For 10 crystals of space group Pnma, band gap and formation energy were calculated with r2SCAN using GPAW 26.7.0. The results are given below. The column for mean atomic mass is computed from the formula alone.

```
crystal  mean atomic mass (u)  band gap (eV)  formation energy (eV/atom)
CuPSe                   57.83           0.00                       -0.18
In2O3                   55.53           0.86                       -1.62
ZrO2                    41.07           4.86                       -3.56
InPd2                  109.22           0.00                       -0.57
TiO2                    26.62           3.56                       -3.23
W3C                    140.88           0.00                        0.16
Ca2Ge                   50.93           0.59                       -0.71
PdGe                    89.53           0.00                       -0.43
HfO2                    70.16           3.95                       -3.69
AgPSe                   72.61           0.00                       -0.08
```

Band gap and formation energy tend to move in opposite directions here. Crystals with a larger band gap mostly show a lower formation energy. The tendency does not hold for ZrO2 compared with HfO2. With band gap values of 4.86 eV and 3.95 eV, their formation energies are -3.56 eV/atom and -3.69 eV/atom, so the formation energy of ZrO2 is higher. Mean band gap: 3.31 eV for the 4 crystals that contain oxygen, 0.10 eV for the remaining ones.